Films with (100) faces that contain selenium: band gap, density of states near the Fermi level and surface energy

Here are 10 films with (100) faces that contain selenium, with their band gap, density of states near the Fermi level and surface energy as calculated with PBE using GPAW.

```
crystal	crystal structure	film	band gap (eV)	DOS within 0.2 eV of the Fermi level (states/eV per atom)	surface energy (J/m²)
Nb2GeSe(100)	Imm2	5.2 Å	0.0	1.1	1.869
Ta2Se(100)	P4/nmm	8.4 Å	0.0	1.1	1.791
Cu3SbSe4(100)	I-42m	14.3 Å	0.0	0.6	0.606
CuSe2(100)	Pnnm	5.1 Å	0.0	0.6	0.352
Cu2GeSe3(100)	Imm2	6.1 Å	0.0	0.4	0.290
MgCu2SnSe4(100)	C2/m	6.3 Å	0.0	0.5	0.283
AgTe2Se(100)	I4/mmm	8.8 Å	0.0	0.5	0.210
PdSe2(100)	Pa-3	6.2 Å	0.0	0.2	0.182
CuSeS(100)	Pca2_1	6.0 Å	0.0	0.9	0.175
TaNbSe8(100)	P422	18.0 Å	0.0	0.3	0.048
```

Nb2GeSe(100) tops the list for surface energy with 1.869 J/m², while TaNbSe8(100) comes last with 0.048 J/m². Where the density of states near the Fermi level is higher, the surface energy is mostly higher too. The tendency has exceptions, among them CuSeS(100) and Cu2GeSe3(100). Although the density of states near the Fermi level of CuSeS(100) is higher, at 0.9 states/eV per atom against 0.4 states/eV per atom, its surface energy is lower: 0.175 J/m² against 0.290 J/m².